**Table of lattice parameter a, transverse speed of sound and formation energy: crystals of space group P-43m**

Each row below is one of 6 crystals of space group P-43m, with its lattice parameter a, transverse speed of sound and formation energy as calculated by SIESTA using PBEsol+D3(BJ).

```
crystal    a (Å)  transverse speed of sound (km/s)  formation energy (eV/atom)
Zn4SeS3    5.421                              2.71                     -0.7056
Zn4Te3Se   5.961                              1.99                     -0.2154
Na5Li3Te4  6.866                              1.89                     -0.9268
In3BP4     5.519                              2.93                     -0.0295
GaIn3P4    5.751                              2.75                     -0.1791
Cs4SeS4    6.795                              1.47                     -0.9872
```

Looking at formation energy and transverse speed of sound side by side, most crystals with a higher formation energy also show a higher transverse speed of sound. An example that goes the other way: the formation energy of Zn4Te3Se (-0.2154 eV/atom) is higher than that of Zn4SeS3 (-0.7056 eV/atom), and still Zn4Te3Se has a lower transverse speed of sound, 1.99 km/s compared with 2.71 km/s. At the upper end of the transverse speed of sound range is In3BP4, with 2.93 km/s. At the lower end is Cs4SeS4, with 1.47 km/s.